The table lists maximum shift of a host atom and defect formation energy for 10 germanium vacancies in crystals that contain germanium, calculated at the PET-MAD-S 1.6 level with UPET 0.3.1.

```
crystal,crystal structure,defect,max. shift of a host atom (Å),defect formation energy (eV)
TiPdGe,P-62m,"Ge vacancy (next to 6 Pd and 3 Ti), cell of 26 atoms",0.4,1.342
Ge5Sn3,R3m,"Ge vacancy (site 4 of 5), cell of 31 atoms",1.9,2.157
Si9Ge5,R3m,"Ge vacancy (site 5 of 5), cell of 41 atoms",0.4,2.973
Ge2TeSe,P3m1,"Ge vacancy (site 4 of 6), cell of 35 atoms",0.4,-0.324
Si3GeSnC3,P3m1,"Ge vacancy, −1.5% biaxial strain in the (0001) plane, cell of 31 atoms",0.4,-1.246
Li2CdGe,Heusler,"Ge vacancy, cell of 31 atoms",0.1,0.824
Ge7Sn,P3m1,"Ge vacancy (site 4 of 7), cell of 31 atoms",0.4,2.609
SiGe2Pb,P3m1,"Ge vacancy (next to 4 Ge), cell of 31 atoms",0.4,2.390
Ge4Sn,Imm2,"Ge vacancy (site 5 of 5), cell of 29 atoms",0.5,2.422
Si13Ge3,Cm,"Ge vacancy (next to 3 Ge and 1 Si), cell of 31 atoms",0.3,3.121
```

No clear link between defect formation energy and maximum shift of a host atom appears among these crystals.

The energies refer to neutral defects and to atoms taken from or returned to the pure elements.